**Calculated transverse speed of sound and Young's modulus of crystals that contain zirconium**

Calculated with MACE-MPA-0 in MACE, the transverse speed of sound and Young's modulus of 17 crystals that contain zirconium are collected in the table below.

```
crystal,transverse speed of sound (km/s),Young's modulus (GPa)
KZrTiBiO6 (Cm),2.52,74
Zr2AlBiTe2 (P-4m2),2.53,124
Zr2Pt2Si3Ge (Pmm2),2.54,150
Zr5Bi3As (P6_3/mcm),2.58,160
Zr3Al (Cu3Au type),2.86,127
ZrHfTiGeO8 (P2),2.87,126
ZrPdSi (P-62m),3.22,200
Zr2HfSiO8 (R-3m),3.29,201
ZrHf2SnO8 (R3m),3.34,256
ZrNiO3 (R-3),3.52,179
Zr2Ta2PC2N (P4/mmm),3.58,324
Zr3Hf2VN6 (C2),3.67,316
ZrHfCN (P-6m2),3.70,338
ZrNbWC3 (P3m1),4.11,423
ZrVN2 (P-6m2),4.13,296
Zr3VCN3 (Amm2),4.21,308
Zr2PC (P4/mmm),4.24,259
```

Of all entries, Zr2PC shows the highest transverse speed of sound and KZrTiBiO6 the lowest, with 4.24 km/s and 2.52 km/s respectively. Where the Young's modulus is higher, the transverse speed of sound is usually higher too. Compare Zr2Ta2PC2N and Zr2PC. Although the Young's modulus of Zr2Ta2PC2N is higher (324 GPa against 259 GPa), its transverse speed of sound (3.58 km/s) is lower than the 4.24 km/s of Zr2PC. Averaged over the 3 crystals that contain bismuth, the transverse speed of sound comes to 2.54 km/s. For the others the mean is 3.52 km/s.